Below are Debye temperature and elastic constant C44 for 13 crystals that contain niobium. All values come from PET-OMat-S calculations run in UPET.

```
crystal    structure  elastic Debye temperature (K)  C44 (GPa)
NbV2W        Heusler                          206.8      14.12
Nb2Cu3Ag        R-3m                          329.1      61.19
MgNbPt2       P4/mmm                          335.0     108.81
Nb7Fe6          R-3m                          347.1      52.24
NbAl2Co        I-4m2                          361.1      38.41
Nb2Ni3Ag        R-3m                          376.4      61.39
NbMo2          P-3m1                          384.9      99.72
NbZnNi2       P4/mmm                          402.8     107.77
Nb6CN2         P-31m                          484.1     115.15
NbCrN2          R-3m                          609.5     135.07
NbAlCN        P4/mmm                          705.7      86.85
Sc2TaNbN4      P-6m2                          727.5     189.10
NbN          WC type                          758.0     197.30
```

Most crystals with a higher elastic constant C44 also have a higher Debye temperature, with some exceptions. MgNbPt2 and Nb2Ni3Ag go against this. MgNbPt2 has the higher elastic constant C44 (108.81 GPa against 61.39 GPa), yet its Debye temperature, 335.0 K, is lower than that of Nb2Ni3Ag, 376.4 K. At 758.0 K, the Debye temperature of NbN is the highest in the table. At 206.8 K, that of NbV2W is the lowest. The mean Debye temperature is 657.0 K among the 5 crystals that contain nitrogen and 342.9 K among the others.